## Computed surface energy, mean nearest-neighbour distance and net spin moment per atom for films with (101) faces

Calculations with PBE, carried out in GPAW, provide the surface energy, mean nearest-neighbour distance and net spin moment per atom of the 11 films with (101) faces listed in the table below.

| crystal | crystal structure | film | surface energy (J/m²) | mean nearest-neighbour distance (Å) | net moment per atom (μB) |
|---|---|---|---|---|---|
| Ga2NiSe4(101) | I-42m | 14.8 Å | 0.4 | 2.382 | 0.28 |
| CrSb2(101) | I4/mcm | 8.6 Å | 0.6 | 2.749 | 0.79 |
| Ce2TeO2(101) | I4/mmm | 3.9 Å | 0.7 | 2.397 | 0.40 |
| CsMn2P2(101) | I4/mmm | 3.7 Å | 0.8 | 2.488 | 1.35 |
| KFe2As2(101) | I4/mmm | 3.6 Å | 0.8 | 2.544 | 0.86 |
| SrCo2As2(101) | I4/mmm | 3.8 Å | 0.9 | 2.443 | 0.40 |
| CaCo2As2(101) | I4/mmm | 7.5 Å | 1.0 | 2.410 | 0.00 |
| LaCo2As2(101) | I4/mmm | 3.8 Å | 1.0 | 2.411 | 0.19 |
| MnGa(101) | P4/mmm | 6.5 Å | 1.3 | 2.631 | 1.38 |
| LaMn2Si2(101) | I4/mmm | 7.5 Å | 1.6 | 2.475 | 0.91 |
| Co2B(101) | I4/mcm | 6.5 Å | 2.7 | 2.047 | 0.77 |

Crystals with a larger net spin moment per atom tend to have a larger mean nearest-neighbour distance as well, although the relation is not strict. The tendency does not hold for Co2B(101) and LaCo2As2(101). The net spin moment per atom is 0.77 μB for Co2B(101) and 0.19 μB for LaCo2As2(101), but the mean nearest-neighbour distance of Co2B(101), 2.047 Å, is smaller than the 2.411 Å of LaCo2As2(101).

The net spin moment per atom ranges from 0.00 μB for CaCo2As2(101) to 1.38 μB for MnGa(101). A mean net spin moment per atom of 1.21 μB is found for the 3 crystals that contain manganese, compared with 0.46 μB for the rest of the table.